The data set covers 8 films with (001) faces that contain oxygen. For each of them the electron affinity, ionisation energy and minimum direct gap were calculated in GPAW 26.7.0 with HSE06@PBE, and the results are listed in the table. Structural relaxation was done in a separate, earlier step with PBE, and the values here were computed on the resulting structures.

| crystal | crystal structure | film | electron affinity (eV) | ionisation energy (eV) | minimum direct gap (eV) |
|---|---|---|---|---|---|
| CaO(001) | rock salt | 19.4 Å | 1.006 | 5.3 | 4.33 |
| HfO2(001) | rutile | 8.1 Å | 1.703 | 6.5 | 4.83 |
| ZnO(001) | rock salt | 4.3 Å | 4.245 | 6.6 | 3.54 |
| ZrO2(001) | I4_1/amd | 10.8 Å | 2.061 | 7.1 | 5.23 |
| HfSnO4(001) | P2/c | 7.9 Å | 3.448 | 7.3 | 3.83 |
| SiGeO4(001) | P2_1/c | 9.4 Å | 4.064 | 8.5 | 4.44 |
| GeSnO4(001) | I4_1/a | 8.2 Å | 6.641 | 9.2 | 2.67 |
| GeO2(001) | P4_32_12 | 5.5 Å | 5.795 | 9.5 | 3.74 |

The minimum direct gap ranges from 2.67 eV for GeSnO4(001) up to 5.23 eV for ZrO2(001). Looking at the electron affinity and the minimum direct gap side by side, one tends to fall as the other rises: a larger electron affinity mostly comes with a smaller minimum direct gap. One departure from this trend is ZrO2(001): its electron affinity of 2.061 eV is larger than that of CaO(001) (1.006 eV), yet its minimum direct gap, 5.23 eV, is larger than the 4.33 eV of CaO(001).